### Films with (11-20) faces that contain silicon and their calculated electron affinity, ionisation energy and minimum direct gap

The table below contains 16 films with (11-20) faces that contain silicon, together with their electron affinity, ionisation energy and minimum direct gap as calculated in the unnamed plane-wave code with r2SCAN.

| crystal | crystal structure | film | electron affinity (eV) | ionisation energy (eV) | minimum direct gap (eV) |
|---|---|---|---|---|---|
| MgSiO3(11-20) | R-3 | 7.1 Å | 2.7 | 6.9 | 4.209 |
| SiGe(11-20) | wurtzite | 9.9 Å, H-capped | 3.1 | 4.7 | 2.111 |
| Zr2TaSiC4(11-20) | P3m1 | 6.8 Å | 3.2 | 3.4 | 0.228 |
| Si3Sn(11-20) | R3m | 6.1 Å, H-capped | 3.3 | 5.0 | 1.672 |
| Si2GeSn(11-20) | R3m | 10.3 Å, H-capped | 3.4 | 4.6 | 1.278 |
| Si(11-20) | P6_3/mmc | 11.5 Å, H-capped | 3.4 | 4.8 | 1.618 |
| Si3Ge(11-20) | R3m | 11.6 Å, H-capped | 3.5 | 4.7 | 1.154 |
| ZnSiO3(11-20) | R-3 | 4.8 Å | 3.8 | 7.2 | 3.423 |
| Al8SiGeC4(11-20) | – | 7 Å, Ge at the surface | 3.8 | 4.3 | 0.699 |
| Al8SiSnC4(11-20) | – | 7 Å, Sn at the surface | 4.0 | 4.3 | 0.529 |
| SiSn2C(11-20) | R3m | 3.8 Å | 4.1 | 4.6 | 0.695 |
| Ti2Pt2SiGe(11-20) | R3m | 8.3 Å | 4.2 | 4.3 | 0.173 |
| Si2GeC(11-20) | P3m1 | 8.7 Å | 4.4 | 4.6 | 0.469 |
| Si3Ge2SnC2(11-20) | P3m1 | 7.2 Å | 4.5 | 5.0 | 0.547 |
| SiC2(11-20) | P3m1 | 5.9 Å | 4.6 | 5.2 | 0.712 |
| CuSiAsS(11-20) | R3m | 9.4 Å | 4.8 | 5.3 | 0.747 |

The table shows a tendency for the ionisation energy to be higher in crystals whose minimum direct gap is larger. The tendency does not hold for every pair. For Si2GeSn(11-20), the minimum direct gap is larger than for Si3Ge2SnC2(11-20) (1.278 eV and 0.547 eV), but the ionisation energy is lower (4.6 eV and 5.0 eV). The ionisation energy is highest for ZnSiO3(11-20), at 7.2 eV, and lowest for Zr2TaSiC4(11-20), at 3.4 eV.